# Computed shear modulus, elastic constant C44 and minimum optical phonon frequency for crystals that contain caesium

For 15 crystals that contain caesium, the shear modulus, elastic constant C44 and minimum optical phonon frequency were calculated with SevenNet-l3i5 in SevenNet. The results are given in the following table.

| crystal | structure | shear modulus (GPa) | C44 (GPa) | min. optical phonon at Γ (cm⁻¹) |
|---|---|---|---|---|
| CsBiF4 | R-3m | 15.7 | 18.1 | -95.88 |
| Cs2AgPBr6 | P4/mmm | 12.0 | 8.3 | -238.69 |
| CsPbIF2 | P4/mmm | 11.5 | 5.1 | -110.85 |
| CsLiWO4 | F-43m | 11.2 | 17.4 | -76.92 |
| CsLiMoO4 | F-43m | 11.0 | 17.0 | -75.09 |
| CsKSn2Cl6 | P4/mmm | 8.1 | 3.9 | -40.20 |
| CsKSn2Br6 | P4/mmm | 7.5 | 3.8 | -36.54 |
| Cs2GeSnI6 | P4/m | 7.4 | 5.5 | -109.89 |
| Cs4PtRuF12 | P-3m1 | 6.3 | 4.7 | 28.13 |
| CsRbSnCl6 | F-43m | 4.4 | 5.4 | 20.06 |
| Cs2RbCl3 | I4/mmm | 3.6 | 1.3 | 19.70 |
| Cs2HfI3Br3 | R3m | 3.2 | 3.2 | 15.11 |
| Cs4NbTlBr12 | R-3m | 3.2 | 3.0 | 16.76 |
| Cs4NbGaBr12 | R-3m | 3.1 | 2.4 | 14.21 |
| Cs2RbI3 | I4/mmm | 2.5 | 0.8 | 11.71 |

- As a rule, though not without exceptions, the crystals with the higher minimum optical phonon frequency are those with the lower shear modulus.
- The tendency is not followed by Cs4PtRuF12 and Cs2RbI3. Here Cs4PtRuF12 has the higher minimum optical phonon frequency, 28.13 cm⁻¹ compared with 11.71 cm⁻¹, while its shear modulus of 6.3 GPa is higher than the value of 2.5 GPa for Cs2RbI3.
- The results for CsRbSnCl6 and Cs4NbGaBr12 do not follow the tendency either. CsRbSnCl6 shows the higher minimum optical phonon frequency of the two (20.06 cm⁻¹ compared with 14.21 cm⁻¹), whereas its shear modulus, at 4.4 GPa, is higher than the value of 3.1 GPa obtained for Cs4NbGaBr12.
- Of the crystals in the table, Cs4PtRuF12 has the highest minimum optical phonon frequency, at 28.13 cm⁻¹, and Cs2AgPBr6 has the lowest, at -238.69 cm⁻¹.

The table reports phonon frequencies, with imaginary frequencies given as negative values. A negative entry therefore signals that the structure is not stable in its present form. Calculations of this kind do not establish whether all of these crystals can be made, and some of them exist only on paper.